This table covers 6 point defects in crystals that contain silver. For each crystal it gives defect formation energy and maximum gap near the Fermi level. The values come from PBE calculations run in ABINIT.

```
crystal     crystal structure                             defect  defect formation energy (eV)  max. gap near the Fermi level (eV)
Li2AlAgN2              Pmn2_1       Ag vacancy, cell of 23 atoms                         -0.83                               0.516
Cs2InAgBr6              Fm-3m   H interstitial, cell of 31 atoms                          0.85                               0.560
AgBr                rock salt  Br interstitial, cell of 33 atoms                          1.84                               0.822
AgCl                rock salt   O interstitial, cell of 33 atoms                          1.41                               0.901
AgGaS2                  I-42d       Ga vacancy, cell of 31 atoms                          4.27                               1.050
Ag4Br3Cl                Pm-3m       Br vacancy, cell of 31 atoms                          1.61                               1.191
```

The defect formation energy ranges from -0.83 eV for the Ag vacancy in Li2AlAgN2 to 4.27 eV for the Ga vacancy in AgGaS2. In this table, a higher defect formation energy tends to go with a larger maximum gap near the Fermi level. The tendency has exceptions. The tendency does not hold for every pair. For the Br interstitial in AgBr, the defect formation energy is higher than for the O interstitial in AgCl (1.84 eV and 1.41 eV), but the maximum gap near the Fermi level is smaller (0.822 eV and 0.901 eV). The defects are neutral. Their energies refer to atoms exchanged with the pure elements.